Calculated maximum shift of a host atom, outward shift of the neighbours and defect formation energy of point defects in crystals that contain aluminium

The following table gives calculated values for 9 point defects in crystals that contain aluminium: the maximum shift of a host atom, outward shift of the neighbours and defect formation energy, obtained with PBE in Quantum ESPRESSO.

\begin{tabular}{lrrrrr}
\hline
crystal & crystal structure & defect & max. shift of a host atom (Å) & mean outward shift of neighbours (Å) & defect formation energy (eV) \\
\hline
AlRu & CsCl type & Ru-on-Al antisite, cell of 32 atoms & 0.0 & -0.001 & 3.7 \\
NbAlRu2 & Heusler & Al-on-Ru antisite, cell of 32 atoms & 0.0 & 0.039 & 1.4 \\
Ti3NbAl2C2 & P3m1 & Ti vacancy (site 2 of 3), cell of 31 atoms & 0.1 & 0.084 & 5.6 \\
AlGa2As2P & I-4m2 & Ga vacancy, +2\% biaxial strain in the (001) plane, cell of 29 atoms & 0.2 & -0.092 & 3.9 \\
Al6P5N & P31m & N-on-P antisite (site 1 of 2), cell of 36 atoms & 0.3 & -0.332 & -0.4 \\
Al3Ga2InN6 & P3m1 & Al vacancy (site 2 of 3), cell of 35 atoms & 0.4 & 0.357 & 8.3 \\
AlInSbAs & P222\_1 & Al vacancy, cell of 31 atoms & 0.5 & -0.283 & 2.6 \\
LaAlO3 & I4/mcm & Al-on-La antisite, cell of 40 atoms & 0.5 & -0.072 & 5.4 \\
LiAlS2 & P3m1 & Al-on-S antisite (next to 3 Al and 1 Li), cell of 36 atoms & 0.8 & 0.277 & 4.7 \\
\hline
\end{tabular}

The highest defect formation energy belongs to the Al vacancy in Al3Ga2InN6, at 8.3 eV. The lowest defect formation energy belongs to the N-on-P antisite in Al6P5N, at -0.4 eV. On the whole, the outward shift of the neighbours and the defect formation energy rise together: where the outward shift of the neighbours is larger, the defect formation energy is mostly higher too. The trend does not hold for the Al-on-Ru antisite in NbAlRu2 and the Ga vacancy in AlGa2As2P. Although the Al-on-Ru antisite in NbAlRu2 has the larger outward shift of the neighbours, 0.039 Å compared with -0.092 Å, its defect formation energy of 1.4 eV is lower than that of the Ga vacancy in AlGa2As2P, 3.9 eV. Defect energies here are for neutral defects, with atoms exchanged with the pure elements.